Listed here are 16 crystals that contain antimony with their effective hole mass and bulk modulus, calculated at the PBEsol level using VASP 6.6.1.

```
crystal,hole mass (mₑ),bulk modulus (GPa)
Mg6SbPN2 (P4/mmm),0.226,89.68
InBSbP (R3m),0.152,76.89
Ga5SbP4 (I-4m2),0.175,75.98
Al5SbAs4 (R3m),0.267,67.26
Al6Sb2As3P (Cm),0.235,66.79
Ga3SbAsP (Cm),0.074,66.79
Al3SbAs2 (Cmc2_1),0.260,65.42
Al4Sb2AsP (P-42m),0.212,64.43
Al4Sb2AsP (I-42m),0.214,64.41
Al2SbAs (F-43m),0.185,60.82
Al2GaSb3 (Imm2),0.127,53.23
Al2InSb3 (I-4m2),0.116,50.03
InAlSb2 (I-42d),0.089,48.28
LiSbTe2 (P-3m1),0.271,34.89
BaCa2Sb2 (P-3m1),0.492,31.98
K4AgAuSbAs (Cm),1.384,20.99
```

Across this set, the bulk modulus gives no reliable indication of the effective hole mass. Of the crystals in the table, Mg6SbPN2 has the highest bulk modulus (89.68 GPa) and K4AgAuSbAs the lowest (20.99 GPa). Of the crystals in the table, 7 contain phosphorus. Their mean bulk modulus is 72.14 GPa, compared with 48.10 GPa for the remaining ones.